## Results for crystals that contain sodium: mean nearest-neighbour distance and formation energy

The mean nearest-neighbour distance and formation energy of 13 crystals that contain sodium were computed in UPET 0.3.1 at the PET-MAD-S 1.6+D3(BJ) level and are listed here.

<table>
<tr><th>crystal</th><th>structure</th><th>mean nearest-neighbour distance (Å)</th><th>formation energy (eV/atom)</th></tr>
<tr><td>KNaSe</td><td>P4/nmm</td><td>3.06</td><td>−1.29</td></tr>
<tr><td>NaBiTe2</td><td>P3m1</td><td>2.94</td><td>−0.46</td></tr>
<tr><td>Rb3NaH4</td><td>Pm-3m</td><td>2.86</td><td>−0.21</td></tr>
<tr><td>Na4SeS</td><td>Pmmn</td><td>2.81</td><td>−1.32</td></tr>
<tr><td>Na8SeS3</td><td>Pm-3m</td><td>2.81</td><td>−1.34</td></tr>
<tr><td>NaCl</td><td>rock salt</td><td>2.78</td><td>−2.18</td></tr>
<tr><td>NaAgCl2</td><td>P4/nmm</td><td>2.76</td><td>−1.42</td></tr>
<tr><td>RbNa3H4</td><td>Pm-3m</td><td>2.61</td><td>−0.17</td></tr>
<tr><td>Na4SrTe2F2</td><td>P4/mmm</td><td>2.60</td><td>−1.85</td></tr>
<tr><td>Na2LiF3</td><td>Immm</td><td>2.14</td><td>−3.05</td></tr>
<tr><td>NaLi3H4</td><td>Pm-3m</td><td>2.09</td><td>−0.38</td></tr>
<tr><td>NaPF4</td><td>R-3m</td><td>2.05</td><td>−2.15</td></tr>
<tr><td>Na2PdC2</td><td>P-3m1</td><td>1.93</td><td>−0.04</td></tr>
</table>

The formation energy does not follow the mean nearest-neighbour distance in any clear way here. RbNa3H4 and Na4SrTe2F2 have nearly the same mean nearest-neighbour distance, 2.61 Å and 2.60 Å, but clearly different formation energies: −0.17 eV/atom and −1.85 eV/atom. The mean nearest-neighbour distance ranges from 1.93 Å for Na2PdC2 to 3.06 Å for KNaSe.